Listed here are lattice parameter c and band gap on the k-point mesh for 8 crystals of space group P-3c1. They were obtained from calculations with VASP at the PBE+U level. Gaps under 0.1 eV are given as zero. The column of mean atomic mass is included for reference and is determined by composition alone.

<table>
<tr><th>crystal</th><th>c (Å)</th><th>mean atomic mass (u)</th><th>gap on the k-point mesh (eV)</th></tr>
<tr><td>Ba2PrMn3O9</td><td>13.63</td><td>48</td><td>0.0</td></tr>
<tr><td>Mg2Co2Ir2O9</td><td>13.96</td><td>46</td><td>0.0</td></tr>
<tr><td>Mg2Nb2Fe2O9</td><td>14.25</td><td>33</td><td>2.4</td></tr>
<tr><td>Ta2Mn2Zn2O9</td><td>14.59</td><td>50</td><td>2.3</td></tr>
<tr><td>MgCr2Si2O8</td><td>15.02</td><td>24</td><td>1.5</td></tr>
<tr><td>Cr2CdSi2O8</td><td>15.60</td><td>31</td><td>2.1</td></tr>
<tr><td>CaCr2Si2O8</td><td>15.83</td><td>25</td><td>2.2</td></tr>
<tr><td>SrCr2Si2O8</td><td>16.37</td><td>29</td><td>2.2</td></tr>
</table>

At the upper end of the lattice parameter c range is SrCr2Si2O8 with 16.37 Å. At the lower end is Ba2PrMn3O9 with 13.63 Å. There is a tendency for the mean atomic mass to be lower in crystals whose lattice parameter c is larger, with some exceptions. A counterexample is Ta2Mn2Zn2O9 against Mg2Co2Ir2O9: its lattice parameter c is larger (14.59 Å against 13.96 Å), but its mean atomic mass of 50 u is higher than the 46 u of Mg2Co2Ir2O9. The 4 crystals that contain chromium have a mean lattice parameter c of 15.71 Å. For the others the mean is 14.11 Å.